Calculations with PET-OMAD-S in UPET 0.3.1 gave the lattice parameter c and minimum optical phonon frequency listed here for 15 crystals of the NiAs type.

| crystal | c (Å) | min. optical phonon at Γ (cm⁻¹) |
|---|---|---|
| RhTe | 5.60 | 83.3 |
| CoSb | 5.12 | 156.5 |
| NiTe | 5.19 | 108.0 |
| TiSn | 6.74 | 127.7 |
| ZnPt | 5.50 | 111.9 |
| NiBi | 5.17 | 95.2 |
| PdGe | 5.53 | 100.2 |
| CoAs | 4.95 | 154.3 |
| SiGe | 5.83 | 103.1 |
| TiSi | 8.21 | 170.1 |
| AuSn | 5.55 | 48.7 |
| PtSb | 5.47 | 51.5 |
| AgAs | 5.52 | 74.3 |
| NbP | 6.68 | 179.5 |
| CuSn | 4.98 | 116.3 |

The minimum optical phonon frequency and the lattice parameter c did not appear to be related in any clear way here. NbP had the highest minimum optical phonon frequency, 179.5 cm⁻¹, and AuSn the lowest, 48.7 cm⁻¹.